Maximum shift of a host atom and defect formation energy across a set of point defects in crystals that contain gallium

For 8 point defects in crystals that contain gallium, we calculated the maximum shift of a host atom and defect formation energy with PET-OMat-S in UPET, and the results are listed in the table.

```
crystal,crystal structure,defect,max. shift of a host atom (Å),defect formation energy (eV)
GaFe3Co4,P4/mmm,"Ga-on-Fe antisite (site 3 of 3), cell of 32 atoms",0.0,-0.25
GaB2AsN2,Cm,"B vacancy (2-fold site), cell of 35 atoms",0.4,0.49
Ga4In2Sb5P,Pm,"Sb-on-In antisite (next to 1 P and 3 Sb), cell of 24 atoms",0.5,1.15
AlGaIn6N8,P3m1,"N vacancy (site 3 of 4), cell of 31 atoms",0.2,1.27
GaIn4As2P3,Cm,"P interstitial, cell of 31 atoms",0.9,1.91
GaMo4S8,F-43m,"Ga-on-S antisite (4-fold site), cell of 26 atoms",0.2,3.09
Ga4As3P,P-43m,"P vacancy, cell of 31 atoms",0.1,3.15
GaInCdO4,Imma,"In vacancy, cell of 27 atoms",0.2,8.03
```

Of all the crystals listed, the P interstitial in GaIn4As2P3 has the largest maximum shift of a host atom (0.9 Å) and the Ga-on-Fe antisite in GaFe3Co4 the smallest (0.0 Å). If you look for a link between defect formation energy and maximum shift of a host atom in these data, you will not find a clear one. The 3 crystals that contain phosphorus have a mean maximum shift of a host atom of 0.5 Å. For the others the mean is 0.2 Å. For the defects, two conventions apply: they are neutral, and their energies are for exchange of atoms with the pure elements.